Below are the ionisation energy and electron affinity for 15 films that contain oxygen. All values come from PBEsol calculations that I ran in VASP.

| crystal | crystal structure | film | ionisation energy (eV) | electron affinity (eV) |
|---|---|---|---|---|
| CsInO2(11-20) | P6_3/mmc | 5.1 Å | 3.782 | 2.1 |
| Gd2O3(0001) | P-3m1 | 11.7 Å | 5.853 | 2.9 |
| Ba3Lu2O6(101) | I4/mmm | 8.4 Å | 4.163 | 1.4 |
| GaInO3(11-20) | R3c | 5.3 Å | 6.788 | 5.4 |
| TaCrO4(100) | Pmn2_1 | 4.5 Å | 5.368 | 5.2 |
| SnO2(10-10) | P3_121 | 7.6 Å | 6.955 | 5.6 |
| GdNbO4(101) | I4_1/a | 14.2 Å | 5.417 | 2.5 |
| ZrGeO4(101) | I4_1/a | 13.3 Å | 6.132 | 2.7 |
| HfO2(010) | P2_12_12 | 7.7 Å | 3.793 | 1.7 |
| MgO(10-10) | wurtzite | 17.2 Å | 5.462 | 2.6 |
| AlIn2Cu3O6(010) | C2/m | 14.2 Å | 4.173 | 3.8 |
| AgAsO2(001) | C2 | 12.6 Å | 5.177 | 2.9 |
| Y2O3(010) | Pccn | 18.2 Å | 3.872 | 1.9 |
| Ag2O(111) | – | 11 Å, O at the surface | 5.055 | 4.7 |
| Ta2O5(110) | Cmmm | 11.1 Å | 6.548 | 4.2 |

I see a tendency for the ionisation energy to follow the electron affinity: where the electron affinity is larger, the ionisation energy is mostly higher too. One exception is Ag2O(111): its electron affinity is larger than that of ZrGeO4(101) (4.7 eV against 2.7 eV), yet its ionisation energy is lower (5.055 eV against 6.132 eV).